## Results for crystals that contain gallium: formation energy, mean nearest-neighbour distance and band gap

This table collects our LDA results for the formation energy, mean nearest-neighbour distance and band gap of 10 crystals that contain gallium. We run all calculations in SIESTA. LDA usually gives band gaps smaller than those measured.

| crystal | formation energy (eV/atom) | mean nearest-neighbour distance (Å) | band gap (eV) |
|---|---|---|---|
| Ga2Pb2Te5 (P-3m1) | -0.215 | 2.965 | 0.00 |
| GaTlTeSe (Pm) | -0.429 | 2.700 | 0.22 |
| AlGa2InSb4 (Pmm2) | -0.117 | 2.666 | 0.20 |
| Ga2GeSe4 (R-3m) | -0.414 | 2.600 | 0.00 |
| AlGaBiP (Pmm2) | -0.107 | 2.483 | 0.00 |
| GaInSbP (Pmc2_1) | -0.172 | 2.469 | 0.34 |
| Ga2In8As8PN (C2) | -0.197 | 2.461 | 0.00 |
| Ga3InAs2P2 (Cm) | -0.317 | 2.394 | 0.72 |
| AlGa2InAsP3 (Cm) | -0.360 | 2.390 | 0.90 |
| Ga4In2AsP5 (Cm) | -0.304 | 2.383 | 0.89 |

We see mean nearest-neighbour distance and band gap move in opposite directions in most rows: a crystal with a larger mean nearest-neighbour distance usually has a smaller band gap. The tendency does not hold for GaTlTeSe and Ga2In8As8PN. Although GaTlTeSe has the larger mean nearest-neighbour distance of the two, 2.700 Å against 2.461 Å, its band gap of 0.22 eV is larger than the 0.00 eV of Ga2In8As8PN. Likewise, AlGa2InSb4 shows the larger mean nearest-neighbour distance (2.666 Å, compared with 2.483 Å for AlGaBiP), while its band gap is larger: 0.20 eV against 0.00 eV for AlGaBiP. Ga4In2AsP5 gives the smallest mean nearest-neighbour distance we find in this table, 2.383 Å, while Ga2Pb2Te5 gives the largest mean nearest-neighbour distance, 2.965 Å.